Computed outward shift of the neighbours and maximum shift of a host atom for silicon vacancies in crystals that contain germanium

The table below collects the outward shift of the neighbours and maximum shift of a host atom for 11 silicon vacancies in crystals that contain germanium, computed with PBEsol in GPAW 26.7.0.

| crystal | crystal structure | defect | mean outward shift of neighbours (Å) | max. shift of a host atom (Å) |
|---|---|---|---|---|
| Si5Ge3 | Amm2 | Si vacancy (next to 4 Si), +4.5% biaxial strain in the (001) plane, cell of 31 atoms | -0.17 | 0.203 |
| Si3Ge | Amm2 | Si vacancy (next to 4 Si), +0.75% biaxial strain in the (11-20) plane, cell of 31 atoms | -0.01 | 0.332 |
| Si3Ge13 | Cm | Si vacancy (site 1 of 2), cell of 31 atoms | -0.27 | 0.360 |
| SiGeC | Imm2 | Si vacancy (next to 2 Ge and 2 Si), cell of 29 atoms | -0.28 | 0.414 |
| Si2GeC | P3m1 | Si vacancy (site 1 of 4), cell of 31 atoms | 0.00 | 0.453 |
| Si4Ge | R3m | Si vacancy (site 4 of 8), cell of 39 atoms | -0.36 | 0.780 |
| Si9Ge | Imm2 | Si vacancy (site 3 of 5), cell of 29 atoms | -0.46 | 1.143 |
| Si4GeC3 | P-43m | Si vacancy, cell of 31 atoms | -0.42 | 1.741 |
| Si3Ge2 | C2/m | Si vacancy (site 2 of 3), cell of 29 atoms | -0.53 | 2.002 |
| SiGe3 | R-3m | Si vacancy, cell of 31 atoms | -0.54 | 2.023 |
| SiGe2 | P3m1 | Si vacancy (site 4 of 4), cell of 47 atoms | -0.56 | 2.110 |

If we look down the outward shift of the neighbours column, the Si vacancy in Si2GeC has the largest outward shift of the neighbours, 0.00 Å, while the Si vacancy in SiGe2 has the smallest outward shift of the neighbours, -0.56 Å. As a rough rule in this table, a larger maximum shift of a host atom goes along with a smaller outward shift of the neighbours, with some exceptions. Take the Si vacancy in Si2GeC and the Si vacancy in Si5Ge3, though. The maximum shift of a host atom of the Si vacancy in Si2GeC is larger, 0.453 Å to 0.203 Å, but its outward shift of the neighbours, at 0.00 Å, is larger than the -0.17 Å of the Si vacancy in Si5Ge3.